The table below collects the mean nearest-neighbour distance and density of states near the Fermi level for 8 single layers that contain sulfur. Every value comes from a PBEsol calculation carried out in SIESTA.

| crystal | mean nearest-neighbour distance (Å) | DOS within 0.2 eV of the Fermi level (states/eV per atom) |
|---|---|---|
| ReMoS4 | 2.3843 | 0.49 |
| VS2 | 2.3504 | 0.46 |
| Re2Se3S | 2.4538 | 0.24 |
| LuTaSe2S2 | 2.5183 | 0.14 |
| Nb2SeS3 | 2.4867 | 0.82 |
| Mo4Te7S | 2.6763 | 0.31 |
| WSO6 | 1.7290 | 0.24 |
| Ga2Hg2Se3S | 2.5316 | 0.54 |

The mean nearest-neighbour distances do not follow the densities of states near the Fermi level in any clear way across this set. The mean nearest-neighbour distance is largest for Mo4Te7S, with 2.6763 Å, and smallest for WSO6, with 1.7290 Å.